I calculated surface energy, minimum direct gap and ionisation energy for 9 films that contain arsenic with r2SCAN, using VASP. The results are collected in the table below.

| crystal | crystal structure | film | surface energy (J/m²) | minimum direct gap (eV) | ionisation energy (eV) |
|---|---|---|---|---|---|
| Cs4CdAsP(11-20) | R3m | 12.4 Å | 0.218 | 0.784 | 2.2 |
| BiAsSe(110) | Pnma | 8.7 Å | 0.257 | 1.244 | 4.9 |
| CdGeAs2(110) | I-42d | 6.4 Å | 0.591 | 0.701 | 5.3 |
| Ga2AsP(11-20) | R3m | 9.8 Å | 0.798 | 1.423 | 5.3 |
| InAs(11-20) | wurtzite | 4.3 Å | 0.444 | 2.078 | 5.5 |
| AlAs(10-10) | wurtzite | 10.5 Å | 0.763 | 2.089 | 5.6 |
| AlGa2AsP2(11-20) | P3m1 | 7.9 Å | 0.867 | 1.787 | 5.6 |
| Al2GaIn2As5(11-20) | R3m | 4.1 Å | 0.538 | 2.189 | 5.6 |
| Al3AsP2(010) | Imm2 | 11.8 Å | 1.037 | 2.001 | 5.7 |

As a rule, the surface energy is higher where the ionisation energy is higher, though not in every case. Al2GaIn2As5(11-20) and Ga2AsP(11-20) are an exception. Al2GaIn2As5(11-20) has the higher ionisation energy (5.6 eV against 5.3 eV). Yet its surface energy is lower, at 0.538 J/m² against 0.798 J/m². With ionisation energies of 5.6 eV and 5.7 eV, Al2GaIn2As5(11-20) and Al3AsP2(010) are nearly alike in this respect, but not in surface energy, which is 0.538 J/m² and 1.037 J/m².